Computed maximum gap near the Fermi level and maximum atomic spin moment for point defects in crystals that contain oxygen

Each row of the table is one of 9 point defects in crystals that contain oxygen, and the columns give the maximum gap near the Fermi level and maximum atomic spin moment. These values were obtained by calculation with PBE+D3(BJ) in CP2K. The structures used here were relaxed beforehand with r2SCAN, another method.

```
crystal	crystal structure	defect	max. gap near the Fermi level (eV)	max. spin moment of an atom (μB)
KNa2AsO4	I-42m	Si-doped, cell of 32 atoms	3.50	0.265
NaTlO2	R-3m	Na vacancy, cell of 27 atoms	0.76	0.104
NaMgBO3	C2/c	16.7% Ge	2.10	0.634
GeBi2O5	Cmc2_1	F interstitial, cell of 33 atoms	2.24	0.296
SiGeN2O	P2_1	25% As	1.72	0.925
AlInO3	P6_3/mmc	N-doped, cell of 30 atoms	1.95	0.609
ZnSiO3	R32	Si vacancy, cell of 39 atoms	3.68	0.000
SiO2	C2/c	P-doped, cell of 24 atoms	2.42	0.947
MgZnO2	P3m1	Cu-doped, cell of 48 atoms	0.69	0.602
```

It is worth checking whether maximum atomic spin moment and maximum gap near the Fermi level are related. In this table they show no clear connection. Start by finding the ends of the range. The Si vacancy in ZnSiO3 has the largest maximum gap near the Fermi level in the table, 3.68 eV, and Cu-doped MgZnO2 has the smallest maximum gap near the Fermi level, 0.69 eV. N-doped AlInO3 and Cu-doped MgZnO2 have nearly the same maximum atomic spin moment, 0.609 μB and 0.602 μB, but clearly different maximum gap near the Fermi level: 1.95 eV against 0.69 eV.